The table lists the density of states near the Fermi level, mean nearest-neighbour distance, interlayer binding energy and layer spacing of 7 sheets that contain tellurium, calculated with PBE+D3(BJ) in GPAW 26.7.0.

| crystal | form | DOS within 0.2 eV of the Fermi level (states/eV per atom) | mean nearest-neighbour distance (Å) | binding energy of the two layers (J/m²) | layer spacing (Å) |
|---|---|---|---|---|---|
| Pt2TeS | parallel, S over Pt | 0.57 | 2.47 | 0.6842 | 6.840 |
| PtTe2 | parallel, Te over a deeper Te | 0.30 | 2.69 | 0.7382 | 5.171 |
| HfTe2 | parallel, Te over Hf | 0.27 | 2.88 | 0.4268 | 6.846 |
| ZrTe2 | parallel, Te over Zr | 0.32 | 2.89 | 0.4456 | 6.877 |
| TiTe2 | parallel, Te over Ti | 0.48 | 2.75 | 0.5111 | 6.763 |
| In2Te3 | turned 180°, Te over Te | 0.43 | 2.92 | 0.2205 | 10.902 |
| HfTeS | turned 180°, Te over Hf | 0.22 | 2.65 | 0.3781 | 6.350 |

The mean nearest-neighbour distance ranges from 2.47 Å for Pt2TeS to 2.92 Å for In2Te3. Crystals with a larger layer spacing mostly have a larger mean nearest-neighbour distance as well. Pt2TeS and PtTe2 go against this tendency: Pt2TeS has the larger layer spacing (6.840 Å against 5.171 Å), yet its mean nearest-neighbour distance is smaller (2.47 Å against 2.69 Å).